Listed here are 14 sheets that contain antimony with their layer spacing and mean nearest-neighbour distance, all calculated at the MACE-MPA-0+D3(BJ) level using MACE.

| crystal | form | layer spacing (Å) | mean nearest-neighbour distance (Å) |
|---|---|---|---|
| InSb2Se4Br | 2 layers | 5.957 | 2.69 |
| InSbSe3 | 2 layers | 9.236 | 2.77 |
| GaSbTeSe2 | 2 layers | 9.386 | 2.74 |
| Sb2Te2S | 2 layers | 9.435 | 2.90 |
| Sb2TeSe2 | 3 layers | 9.507 | 2.90 |
| BiSbTeSe2 | 3 layers | 9.636 | 2.91 |
| InSbTe2S | 2 layers | 9.710 | 2.85 |
| Sb2Te2Se | 2 layers | 9.748 | 2.94 |
| InSbTe2Se | parallel, Te over In | 9.827 | 2.92 |
| Bi2Sb2Te3S3 | 2 layers | 9.853 | 2.83 |
| Bi2Sb4Te9 | 2 layers | 10.070 | 3.04 |
| Sc2Sb2Te5Se | 2 layers | 10.101 | 2.89 |
| Sb2Te3 | turned 180°, Te over Sb | 10.135 | 3.03 |
| Bi5SbTe8Se | 2 layers | 10.167 | 3.06 |

In most cases a crystal with a larger layer spacing also has a larger mean nearest-neighbour distance. Compare Bi2Sb2Te3S3 and BiSbTeSe2: 9.853 Å against 9.636 Å for the layer spacing, but 2.83 Å against 2.91 Å for the mean nearest-neighbour distance, so the mean nearest-neighbour distance of Bi2Sb2Te3S3 is smaller despite its larger layer spacing. The largest mean nearest-neighbour distance belongs to Bi5SbTe8Se (3.06 Å), the smallest mean nearest-neighbour distance to InSb2Se4Br (2.69 Å).